Using HSE06@PBE in GPAW, we calculated the band gaps of 10 crystals of space group R3m that contain nitrogen, which the table below summarizes. The geometries entering these calculations had been relaxed with r2SCAN. The column of mean atomic mass is determined by the formula, not by the calculations.

| crystal | mean atomic mass (u) | band gap (eV) |
|---|---|---|
| Li2HN | 7.22 | 3.973 |
| LiCNO | 12.24 | 6.260 |
| LiNO3 | 13.79 | 4.608 |
| NaCNO | 16.25 | 5.948 |
| NaCSN | 20.27 | 4.868 |
| K2HN | 23.30 | 1.658 |
| NaGeNO | 31.41 | 1.500 |
| NaSeCN | 31.99 | 4.111 |
| InAlN2 | 42.45 | 1.905 |
| GaInN2 | 53.14 | 1.152 |

LiCNO has the largest band gap in the table, and GaInN2 has the smallest band gap. The band gap mostly decreases as the mean atomic mass increases.

Compared with Li2HN, NaCNO has a higher mean atomic mass (16.25 u against 7.22 u) but a larger band gap (5.948 eV against 3.973 eV), contrary to the trend. A further exception involves NaSeCN and K2HN: NaSeCN has the higher mean atomic mass (31.99 u against 23.30 u for K2HN), while its band gap (4.111 eV) is larger than that of K2HN (1.658 eV). NaGeNO and NaSeCN have nearly the same mean atomic mass (31.41 u and 31.99 u) but clearly different values of the band gap (1.500 eV and 4.111 eV).